### Work function and density of states near the Fermi level of films with (110) faces

I calculated the work function and density of states near the Fermi level of 9 films with (110) faces with PBE. The program used was GPAW 26.7.0. The results are collected in the table. The structures used here come from an earlier relaxation with PBEsol.

| crystal | crystal structure | film | work function (eV) | DOS within 0.2 eV of the Fermi level (states/eV per atom) |
|---|---|---|---|---|
| Li2GaIr(110) | F-43m | 8.4 Å | 3.635 | 0.44 |
| NbZn2Fe(110) | P4/mmm | 3.9 Å | 4.138 | 0.54 |
| HfTiSi4(110) | F222 | 8.5 Å | 4.105 | 0.59 |
| Al2Fe3Co5(110) | – | 10 Å, Al at the surface | 4.595 | 0.61 |
| MgZrInRu(110) | P4mm | 11.6 Å | 4.063 | 0.70 |
| InFeCo2(110) | Heusler | 6.2 Å | 4.361 | 0.92 |
| Nb(110) | bcc | 18.5 Å | 4.508 | 1.38 |
| TiV2W(110) | Heusler | 6.5 Å | 4.665 | 1.58 |
| V(110) | bcc | 8.4 Å | 4.781 | 1.58 |

In most cases, a larger work function goes with a higher density of states near the Fermi level. Comparing NbZn2Fe(110) and MgZrInRu(110) shows an exception. The work function is larger for NbZn2Fe(110) (4.138 eV) than for MgZrInRu(110) (4.063 eV). The density of states near the Fermi level, however, is lower for NbZn2Fe(110) (0.54 states/eV per atom) than for MgZrInRu(110) (0.70 states/eV per atom).